This memo covers 15 crystals that contain oxygen. Their band gap, formation energy and density were calculated with ABINIT 10.8.3 using PBEsol, and the results are tabulated below.

```
crystal,band gap (eV),formation energy (eV/atom),density (g/cm³)
Hf4C3O (Cmmm),0.0,-1.49,13.2
Ba2SnPbO6 (P4/mmm),0.0,-1.98,7.7
WMoPb2O8 (I-4),2.8,-1.90,7.7
BaSrZnWO6 (F-43m),3.0,-2.53,7.4
Zr3O (P6_322),0.0,-1.48,6.9
Ag3AsO4 (P-43n),0.0,-0.60,6.8
LuVO4 (I4_1/amd),2.9,-3.06,6.4
YNbO4 (I4_1/a),3.9,-3.25,5.6
LaAlO3 (P3m1),2.4,-2.82,5.5
Sc3InO (Pm-3m),0.0,-1.59,5.2
CuScO2 (R-3m),2.2,-2.42,4.6
K2PdO2 (Immm),1.3,-1.06,4.3
YH3O3 (P6_3/m),3.8,-2.04,4.0
Li4SnO4 (Cmcm),2.7,-1.89,3.7
Ca2MgO3 (Immm),4.1,-2.88,3.5
```

Crystals whose band gap is larger mostly show a lower formation energy. This does not hold for every pair. WMoPb2O8 has the larger band gap (2.8 eV against 2.2 eV for CuScO2), yet its formation energy is higher: -1.90 eV/atom against -2.42 eV/atom. The formation energy ranges from -3.25 eV/atom for YNbO4 to -0.60 eV/atom for Ag3AsO4.